Calculations with PBEsol in GPAW give the formation energy, effective electron mass and minimum direct gap for each of the 10 crystals of three elements in the table.

```
crystal           formation energy (eV/atom)  electron mass (mₑ)  minimum direct gap (eV)
LaH2F (P4/mmm)                        -1.400               0.913                    2.064
Ta2CdO6 (C2/m)                        -2.479               0.892                    3.712
ZrSnO4 (Pc)                           -2.619               0.534                    3.156
MgZn3F8 (Immm)                        -2.596               0.457                    4.096
AlCuS2 (R-3m)                         -0.731               0.377                    1.983
MgAl2O4 (spinel)                      -3.020               0.370                    5.231
YInN2 (Cm)                            -0.861               0.168                    1.342
Cu2BrCl (P3m1)                        -0.369               0.163                    0.476
Zn4TeSe3 (P3m1)                       -0.577               0.089                    0.506
In6AsP5 (Cm)                          -0.218               0.034                    0.421
```

No crystal in the table has a formation energy above that of In6AsP5, which is -0.218 eV/atom, and none has one below that of MgAl2O4, which is -3.020 eV/atom. Crystals with a higher formation energy tend to have a smaller minimum direct gap, though not without exception. The trend does not hold for Ta2CdO6 and ZrSnO4. Although Ta2CdO6 has the higher formation energy, -2.479 eV/atom compared with -2.619 eV/atom, its minimum direct gap of 3.712 eV is larger than that of ZrSnO4, 3.156 eV. If we take only the 3 crystals that contain oxygen, the mean formation energy is -2.706 eV/atom. The crystals outside this group give a mean of -0.965 eV/atom.